## The maximum zone-centre phonon frequency without LO shift and shear modulus of crystals of space group P2_1/c

Using SevenNet-l3i5 calculations run in SevenNet, the maximum zone-centre phonon frequency without LO shift and shear modulus were determined for 18 crystals of space group P2_1/c. The results are shown below.

\begin{tabular}{lrr}
\hline
crystal & max. phonon at Γ, no LO shift (cm⁻¹) & shear modulus (GPa) \\
\hline
CoAgBi4 & 203 & 6.43 \\
Na2ZnTe2 & 182 & 7.45 \\
PdPtTe4 & 156 & 14.36 \\
CoAgSb4 & 234 & 16.06 \\
CoAuSe4 & 237 & 17.43 \\
Ba2As2O5 & 731 & 19.36 \\
BaSnO2 & 486 & 19.66 \\
ZnP4 & 413 & 21.55 \\
Ba2Sb2O5 & 655 & 21.70 \\
CoAgP4 & 481 & 30.49 \\
LuYAl2O6 & 819 & 61.63 \\
YScAl2O6 & 810 & 62.20 \\
HfNbO4 & 679 & 73.15 \\
TiIrO4 & 692 & 75.77 \\
YNbO4 & 776 & 75.88 \\
NbGaO4 & 711 & 83.85 \\
ScTaO4 & 822 & 92.29 \\
NbAlO4 & 767 & 115.86 \\
\hline
\end{tabular}

On the whole, the maximum zone-centre phonon frequency without LO shift follows the shear modulus, with crystals of higher shear modulus mostly showing a higher maximum zone-centre phonon frequency without LO shift. A counterexample is provided by NbGaO4, whose shear modulus of 83.85 GPa is higher than the 61.63 GPa of LuYAl2O6, while its maximum zone-centre phonon frequency without LO shift of 711 cm⁻¹ is lower than that of LuYAl2O6, which is 819 cm⁻¹. Likewise, CoAgP4 does not follow the tendency when set beside Ba2As2O5. Its shear modulus of 30.49 GPa is higher than the 19.36 GPa of Ba2As2O5, while its maximum zone-centre phonon frequency without LO shift, at 481 cm⁻¹, is lower than the 731 cm⁻¹ of Ba2As2O5. The two ends of the range in maximum zone-centre phonon frequency without LO shift are marked by ScTaO4, with 822 cm⁻¹, and by PdPtTe4, with 156 cm⁻¹. Averaged over the 11 crystals that contain oxygen, the maximum zone-centre phonon frequency without LO shift is 723 cm⁻¹, compared with 272 cm⁻¹ for the others.